**Computed maximum zone-centre phonon frequency without LO shift, Poisson's ratio and minimum direct gap for crystals that contain oxygen**

For 12 crystals that contain oxygen, the table gives the maximum zone-centre phonon frequency without LO shift, Poisson's ratio and minimum direct gap as calculated with r2SCAN in the unnamed plane-wave code.

```
crystal            structure  max. phonon at Γ, no LO shift (cm⁻¹)  Poisson's ratio  minimum direct gap (eV)
ScGaSiGeO7                P1                                  1075            0.320                    4.660
MgSiO3                   R3c                                   859            0.236                    6.516
CaSn2PbO6             P4/mmm                                   801            0.269                    3.416
ZnSiO3                   R-3                                   794            0.340                    4.939
Ba2TaAlO6              Fm-3m                                   782            0.254                    4.137
NbO2                  I4_1/a                                   777            0.330                    0.795
NaSbO3      cubic perovskite                                   775            0.228                    1.575
Li2NbBiO6                R-3                                   773            0.242                    2.188
Al3GaO6                   R3                                   744            0.256                    5.858
Ba3ZrSn2O9            P4/mmm                                   713            0.238                    2.562
ScGaO3                   R32                                   665            0.311                    4.661
ZnCdPbO4                Pmma                                   606            0.356                    0.347
```

Of all entries, ZnCdPbO4 has the highest Poisson's ratio and NaSbO3 the lowest Poisson's ratio, with 0.356 and 0.228. The minimum direct gap and the Poisson's ratio show no clear relation in this table.